**Estimated Vickers hardness, band gap, mean nearest-neighbour distance and bulk modulus calculated for crystals that contain indium**

The 13 crystals that contain indium in the table below were treated with PBEsol in VASP 6.6.1, and their calculated estimated Vickers hardness, band gap, mean nearest-neighbour distance and bulk modulus are listed.

```
crystal             estimated Vickers hardness (GPa)  band gap (eV)  mean nearest-neighbour distance (Å)  bulk modulus (GPa)
GaIn5Sb6 (P3m1)                                  3.1          0.000                                2.778                  43
In5Sb2As3 (I-4m2)                                3.5          0.000                                2.701                  50
Ga2InSb3 (P6_3mc)                                3.6          0.000                                2.682                  47
In4SbAs3 (Pmm2)                                  3.6          0.000                                2.660                  52
GaIn4Sb2P3 (R3m)                                 3.7          0.000                                2.576                  55
AlGaIn2Sb4 (I-4)                                 3.8          0.158                                2.698                  48
Al2GaInSbAsP2 (Cm)                               4.9          0.000                                2.462                  66
Ga3InSbAs3 (Cm)                                  5.0          0.000                                2.498                  60
AlIn4P5 (R3m)                                    5.2          0.891                                2.486                  70
AlIn4P5 (I-4m2)                                  5.2          0.958                                2.495                  71
AlIn3P4 (P-43m)                                  5.3          1.193                                2.445                  72
Al2InP3 (I-4m2)                                  6.1          1.461                                2.401                  80
InB2P3 (I-4m2)                                  10.9          0.000                                2.088                 120
```

InB2P3 shows the highest estimated Vickers hardness (10.9 GPa) and GaIn5Sb6 the lowest (3.1 GPa). In general, the estimated Vickers hardness tends to be higher where the bulk modulus is higher. In4SbAs3 and AlGaIn2Sb4 depart from this pattern: with 52 GPa against 48 GPa, In4SbAs3 has the higher bulk modulus, yet its estimated Vickers hardness of 3.6 GPa is lower than the 3.8 GPa found for AlGaIn2Sb4. Measured band gaps are usually larger than those calculated with PBEsol.